### Results for crystals that contain nitrogen, Fermi velocity and density of states near the Fermi level

What follows is a table of Fermi velocity and density of states near the Fermi level for 10 crystals that contain nitrogen, computed with PBEsol in FLEUR. The crystal structures had been relaxed with PBE before these calculations. Mean atomic mass in the table comes from the formula, not from the calculations.

```
crystal	structure	mean Fermi velocity (×10⁵ m/s)	mean atomic mass (u)	DOS within 0.2 eV of the Fermi level (states/eV per atom)
Ti2PN	P4/mmm	5.221	35.2	0.57
TiNbN2	P4/mmm	8.176	42.2	0.45
ZrVN2	P-6m2	2.999	42.5	0.51
ZrCrN2	P4/mmm	5.490	42.8	0.37
TiMoN2	P3m1	2.441	43.0	0.43
NbMoN2	P-3m1	5.993	54.2	0.40
VWN2	P-6m2	4.362	65.7	0.48
CrWN2	Imm2	2.753	66.0	0.59
HfNbN2	P-6m2	4.610	74.9	0.34
ZrWN2	P4/mmm	6.012	75.8	0.53
```

Comparing Fermi velocity with density of states near the Fermi level across the table, I don't see a clear pattern.